## Crystals that contain yttrium: calculated effective electron mass, mean nearest-neighbour distance and effective hole mass

This table collects the effective electron mass, mean nearest-neighbour distance and effective hole mass of 6 crystals that contain yttrium. Each value was calculated in VASP 6.6.1 with SCAN.

```json
[
  {"crystal": "LuYAl2O6", "structure": "P-3m1", "electron mass (mₑ)": 0.39, "mean nearest-neighbour distance (Å)": 1.92, "hole mass (mₑ)": 1.3},
  {"crystal": "YScAl2N4", "structure": "P4/mmm", "electron mass (mₑ)": 0.35, "mean nearest-neighbour distance (Å)": 2.14, "hole mass (mₑ)": 0.3},
  {"crystal": "YAlN2", "structure": "R-3m", "electron mass (mₑ)": 0.34, "mean nearest-neighbour distance (Å)": 2.20, "hole mass (mₑ)": 0.5},
  {"crystal": "YAlIn2O6", "structure": "R3", "electron mass (mₑ)": 0.32, "mean nearest-neighbour distance (Å)": 2.00, "hole mass (mₑ)": 2.0},
  {"crystal": "YInN2", "structure": "R-3m", "electron mass (mₑ)": 0.20, "mean nearest-neighbour distance (Å)": 2.38, "hole mass (mₑ)": 0.6},
  {"crystal": "YAlN2", "structure": "P4/mmm", "electron mass (mₑ)": 0.12, "mean nearest-neighbour distance (Å)": 2.28, "hole mass (mₑ)": 0.3}
]
```

The largest mean nearest-neighbour distance in the table belongs to YInN2 (2.38 Å), the smallest to LuYAl2O6 (1.92 Å). For most pairs of crystals, the one with the larger mean nearest-neighbour distance has the smaller effective electron mass. YScAl2N4 and YAlIn2O6 run against this tendency. YScAl2N4 has the larger mean nearest-neighbour distance of the two (2.14 Å and 2.00 Å), while its effective electron mass is larger (0.35 mₑ and 0.32 mₑ).